# Calculated minimum direct gap, mean nearest-neighbour distance and electron affinity of films with (010) faces

This table holds calculated minimum direct gap, mean nearest-neighbour distance and electron affinity for 6 films with (010) faces. The method is PBE, the program VASP.

```json
[
  {"crystal": "Ti2N2O(010)", "crystal structure": "Cmc2_1", "film": "6.1 Å", "minimum direct gap (eV)": 2.1, "mean nearest-neighbour distance (Å)": 1.81, "electron affinity (eV)": 2.8},
  {"crystal": "LaSeBr(010)", "crystal structure": "Pnma", "film": "6.8 Å", "minimum direct gap (eV)": 1.8, "mean nearest-neighbour distance (Å)": 2.93, "electron affinity (eV)": 4.2},
  {"crystal": "Ga2Te3(010)", "crystal structure": "Cc", "film": "19.3 Å", "minimum direct gap (eV)": 0.9, "mean nearest-neighbour distance (Å)": 2.62, "electron affinity (eV)": 4.3},
  {"crystal": "In3AsPN(010)", "crystal structure": "Cm", "film": "6.1 Å", "minimum direct gap (eV)": 0.9, "mean nearest-neighbour distance (Å)": 2.31, "electron affinity (eV)": 4.3},
  {"crystal": "Ga4SbAs2P(010)", "crystal structure": "Cm", "film": "6.2 Å", "minimum direct gap (eV)": 0.6, "mean nearest-neighbour distance (Å)": 2.45, "electron affinity (eV)": 4.7},
  {"crystal": "Ga3As2P(010)", "crystal structure": "Imm2", "film": "6.0 Å", "minimum direct gap (eV)": 0.9, "mean nearest-neighbour distance (Å)": 2.42, "electron affinity (eV)": 4.7}
]
```

No clear link between mean nearest-neighbour distance and minimum direct gap appears in these data.